## Computed elastic constant C33, density and mean nearest-neighbour distance for crystals that contain mercury

For this table we took 10 crystals that contain mercury and ran SevenNet-l3i5+D3(BJ) calculations in SevenNet to get their elastic constant C33, density and mean nearest-neighbour distance. The mean atomic mass in the table was not a calculated result. It followed directly from the formula.

| crystal | structure | C33 (GPa) | density (g/cm³) | mean nearest-neighbour distance (Å) | mean atomic mass (u) |
|---|---|---|---|---|---|
| HgF | I4/mmm | 161.85 | 9.7 | 2.19 | 110 |
| ZnHgS2 | P3m1 | 119.68 | 6.1 | 2.39 | 83 |
| ZnHgSeS | R3m | 104.61 | 6.5 | 2.45 | 94 |
| HgCl | I4/mmm | 62.52 | 7.0 | 2.47 | 118 |
| Cd3Hg4Se3S4 | R3m | 77.45 | 6.6 | 2.58 | 107 |
| MgHgSe2 | P6_3mc | 73.42 | 5.7 | 2.61 | 96 |
| Cd3Hg3Se5S | P3m1 | 75.31 | 6.6 | 2.64 | 114 |
| CdHgTeSe | R3m | 61.23 | 6.7 | 2.70 | 130 |
| HgI | I4/mmm | 97.27 | 7.7 | 2.73 | 164 |
| BaHgAsF | P4/nmm | 51.69 | 7.8 | 2.75 | 108 |

Crystals whose mean nearest-neighbour distance was larger usually had an elastic constant C33 that was lower, with some exceptions. HgI and HgCl were among the cases that broke the trend. With 2.73 Å, HgI had a mean nearest-neighbour distance that was larger than the 2.47 Å of HgCl, and still its elastic constant C33 of 97.27 GPa was higher than the 62.52 GPa of HgCl.